**Calculated mean nearest-neighbour distance and density for crystals that contain oxygen**

Listed are 9 crystals that contain oxygen. For each, mean nearest-neighbour distance and density were calculated with MACE-MPA-0, using MACE.

| crystal | structure | mean nearest-neighbour distance (Å) | density (g/cm³) |
|---|---|---|---|
| CaZnO2 | R-3m | 2.2647 | 4.7 |
| Hf3TiO8 | P2/m | 2.0450 | 8.1 |
| MgCr4O8 | F-43m | 1.9636 | 4.1 |
| TaNbO5 | Pmn2_1 | 1.9015 | 5.8 |
| Sr3HfSn2O9 | P4/mmm | 2.2226 | 6.5 |
| Li2TiWO6 | P4/m | 2.0190 | 5.1 |
| BeTeO4 | I-4 | 1.6683 | 3.8 |
| SnSO5 | Pnma | 1.6050 | 3.4 |
| RbTlBi2O4 | C2 | 2.2915 | 6.8 |

- Mean nearest-neighbour distance: maximum 2.2915 Å for RbTlBi2O4, minimum 1.6050 Å for SnSO5.
- Density and mean nearest-neighbour distance tend to rise together across the table.
- Hf3TiO8 and CaZnO2 do not follow this tendency. The density of Hf3TiO8 is higher (8.1 g/cm³ vs. 4.7 g/cm³), yet its mean nearest-neighbour distance is smaller than that of CaZnO2 (2.0450 Å vs. 2.2647 Å).